Using VASP at the AM05 level, we calculated the density of states near the Fermi level and maximum atomic spin moment of 12 point defects in crystals that contain nickel. The results are tabulated below. Structural relaxation was carried out separately, using PBEsol, before the properties were calculated.

| crystal | crystal structure | defect | DOS within 0.4 eV of the Fermi level (states/eV per atom) | max. spin moment of an atom (μB) |
|---|---|---|---|---|
| Ni7Pt | C2/m | 14.3% Pd | 1.510 | 0.74 |
| NiGe | Pnma | 25% Fe | 0.392 | 0.83 |
| MnNiP | P-62m | 16.7% Se | 0.707 | 2.25 |
| Mn3Ni2Si | Fd-3m | Si-on-Ni antisite, cell of 24 atoms | 0.813 | 3.24 |
| Fe2Co3Ni2Pt | Pmmm | 25% Mn | 1.008 | 3.09 |
| CoNiPt2 | Cmmm | 25% Fe | 1.247 | 2.98 |
| Fe4Ni7Pt5 | Cmm2 | 20% Ir | 1.029 | 3.01 |
| FeNi6Pt | Fm-3m | Co-doped, cell of 32 atoms | 1.252 | 2.96 |
| Co3Ni4Cu3 | P3m1 | 25% Pd | 0.946 | 1.75 |
| Fe3Ni | Fm-3m | Ag-doped, cell of 32 atoms | 1.080 | 2.66 |
| Ni3Pt | Cmmm | 16.7% Cu | 1.446 | 0.71 |
| Fe8Co3Ni | Pm-3m | In-doped, cell of 24 atoms | 0.888 | 2.69 |

Within this set, knowing the density of states near the Fermi level of a crystal says little about its maximum atomic spin moment.